Listed below are the volume per atom and density of 19 crystals of space group I-4 that contain selenium, as calculated in SevenNet 0.13.0 with SevenNet-l3i5. Unlike the other columns, the mean atomic mass is not calculated but is determined by the formula alone.

| crystal | mean atomic mass (u) | volume per atom (Å³) | density (g/cm³) |
|---|---|---|---|
| ZnCu2GeSe4 | 73 | 22.54 | 5.349 |
| LiSiBSe4 | 52 | 22.63 | 3.792 |
| LiGa2CuSe4 | 66 | 23.19 | 4.707 |
| AlInCu2Se4 | 73 | 23.75 | 5.112 |
| ZrHf2TiSe8 | 94 | 23.87 | 6.538 |
| GaInCu2Se4 | 78 | 23.97 | 5.434 |
| Na2AlBSe4 | 50 | 24.04 | 3.451 |
| Ga2CuAuSe4 | 89 | 24.11 | 6.163 |
| Ga2CuAgSe4 | 78 | 24.21 | 5.374 |
| AlGaAg2Se4 | 79 | 25.63 | 5.090 |
| Ga2CdSe4 | 81 | 27.18 | 4.955 |
| In2CuAgSe4 | 90 | 27.18 | 5.475 |
| In2CdSe4 | 94 | 30.46 | 5.123 |
| HfAg2PbSe4 | 115 | 31.25 | 6.094 |
| Ag2SnPbSe4 | 107 | 31.43 | 5.663 |
| KIn2AgSe4 | 87 | 32.58 | 4.411 |
| ZnHg4Te4Se | 146 | 34.10 | 7.096 |
| MgHg4Te4Se | 142 | 35.26 | 6.670 |
| CdHg4Te4Se | 150 | 35.63 | 7.009 |

The mean atomic mass and the density tend to increase together: crystals with a higher mean atomic mass mostly show a higher density. The tendency does not hold for KIn2AgSe4 and ZnCu2GeSe4. The mean atomic mass is 87 u for KIn2AgSe4 and 73 u for ZnCu2GeSe4, but the density of KIn2AgSe4, 4.411 g/cm³, is lower than the 5.349 g/cm³ of ZnCu2GeSe4. Although the atoms of KIn2AgSe4 are heavier, it is the less dense of the two. This is because they occupy more space, with a volume per atom of 32.58 Å³ against 22.54 Å³ for ZnCu2GeSe4. Since density is the mean atomic mass divided by the volume per atom, the additional volume more than compensates for the greater mass. Another case of this kind concerns In2CdSe4 and GaInCu2Se4. Of the two, In2CdSe4 has the higher mean atomic mass, 94 u as opposed to 78 u, whereas its density is lower: 5.123 g/cm³ against 5.434 g/cm³ for GaInCu2Se4. The lower density of In2CdSe4 compared with GaInCu2Se4 follows entirely from the space its atoms occupy. The volume per atom of In2CdSe4 is 30.46 Å³, whereas that of GaInCu2Se4 is 23.97 Å³, and this difference outweighs the heavier atoms of In2CdSe4, since density equals mean atomic mass divided by volume per atom. The 3 crystals that contain mercury have a mean density of 6.925 g/cm³, against 5.171 g/cm³ for the remaining crystals.